Calculated density and mean nearest-neighbour distance of crystals that contain niobium

Calculations with PET-OMAD-S in UPET were carried out for 6 crystals that contain niobium. The table gives the resulting density and mean nearest-neighbour distance. The column for mean atomic mass is computed from the formula of each crystal and is independent of the method used.

```
crystal     structure  mean atomic mass (u)  density (g/cm³)  mean nearest-neighbour distance (Å)
Li2Nb3TeS6       Amm2                    51             4.42                               2.4717
Ta2Nb3N5         Amm2                    71            11.07                               2.2068
NbWCN            Pmma                    76            12.13                               2.1583
ZrTiNbN3         Imm2                    46             7.18                               2.1525
Ti3Nb2N5       I4/mmm                    40             6.75                               2.1055
NbNO           I4_1md                    41             5.23                               1.9490
```

Of the crystals in the table, Li2Nb3TeS6 has the largest mean nearest-neighbour distance at 2.4717 Å, and NbNO the smallest at 1.9490 Å. In general, the mean atomic mass is higher where the mean nearest-neighbour distance is larger, with some exceptions. Not every pair follows the trend, however. Li2Nb3TeS6 has a larger mean nearest-neighbour distance than NbWCN, with 2.4717 Å compared with 2.1583 Å, but its mean atomic mass of 51 u is lower than the 76 u of NbWCN. NbWCN and ZrTiNbN3 have nearly the same mean nearest-neighbour distance (2.1583 Å and 2.1525 Å), yet their mean atomic masses differ clearly, at 76 u and 46 u.